## Crystals that contain tellurium: calculated band gap, density and volume per atom

The table contains 13 crystals that contain tellurium. For each crystal it shows the band gap, density and volume per atom, calculated with r2SCAN+D4 in VASP.

| crystal | band gap (eV) | density (g/cm³) | volume per atom (Å³) |
|---|---|---|---|
| MgHgTe2 (P-4m2) | 1.024 | 5.83 | 34.17 |
| BiSbTe2S (R3m) | 1.023 | 6.68 | 30.73 |
| TeI2 (rutile) | 0.933 | 4.24 | 49.79 |
| AlInTeSe (Pm) | 1.243 | 4.75 | 30.47 |
| InTe (R3m) | 0.760 | 5.54 | 36.30 |
| TeCl2 (rutile) | 1.108 | 2.78 | 39.47 |
| CdHg4Te5 (I-4m2) | 0.000 | 7.35 | 35.08 |
| HgTe (zinc blende) | 0.000 | 7.77 | 35.09 |
| Bi3SbTe6 (Pm) | 0.629 | 7.23 | 34.79 |
| Bi2Te (P-3m1) | 0.000 | 8.71 | 34.66 |
| GaInAg2Te4 (Fmm2) | 0.201 | 5.94 | 31.84 |
| Sb4Te2Se3S (Pm) | 0.562 | 5.87 | 28.59 |
| Mg3HgTe4 (P-43m) | 1.566 | 4.82 | 33.75 |

MgHgTe2 and GaInAg2Te4 have nearly the same density (5.83 g/cm³ and 5.94 g/cm³), but clearly different band gaps (1.024 eV and 0.201 eV). The density and the band gap tend to move in opposite directions: a higher density usually goes with a smaller band gap. Compare MgHgTe2 and TeI2. MgHgTe2 has the higher density, 5.83 g/cm³ against 4.24 g/cm³. Its band gap, however, is larger: 1.024 eV against 0.933 eV.